This memo covers 10 crystals of space group I4mm. Their Grüneisen parameter, linear thermal expansion coefficient at 300 K, heat capacity at 300 K and volume per atom were calculated with UPET using PET-OMAD-S, and the results are tabulated below.

| crystal | Grüneisen parameter at 300 K | linear thermal expansion at 300 K (×10⁻⁶/K) | isobaric heat capacity at 300 K (J/(K·mol of atoms)) | volume per atom (Å³) |
|---|---|---|---|---|
| KNa3Mg4Sb4 | 1.548 | 28.3 | 25 | 28.09 |
| K4Li4Se3S | 1.280 | 28.0 | 24 | 23.09 |
| K4Li4SeS3 | 1.308 | 27.3 | 24 | 21.69 |
| K4Mg4Sb3P | 1.199 | 23.9 | 24 | 29.61 |
| K3NaMg4Sb4 | 1.273 | 23.9 | 25 | 30.18 |
| Sr4H4BrCl3 | 1.651 | 21.8 | 19 | 19.31 |
| ZrIrSi3 | 3.159 | 15.4 | 23 | 15.81 |
| WSiGe | 1.769 | 7.8 | 23 | 14.14 |
| Ti2NbCN2 | 1.575 | 6.0 | 18 | 9.95 |
| TiTaNbC3 | 1.627 | 5.5 | 18 | 10.65 |

The volume per atom ranges from 9.95 Å³ for Ti2NbCN2 to 30.18 Å³ for K3NaMg4Sb4. Crystals whose volume per atom is larger mostly show a higher heat capacity at 300 K as well. Sr4H4BrCl3 and WSiGe are an exception: the volume per atom of Sr4H4BrCl3 is larger (19.31 Å³ against 14.14 Å³), but its heat capacity at 300 K of 19 J/(K·mol of atoms) is lower than that of WSiGe (23 J/(K·mol of atoms)). For the 3 entries that contain magnesium, the mean volume per atom is 29.29 Å³. The remaining entries have a mean of 16.38 Å³.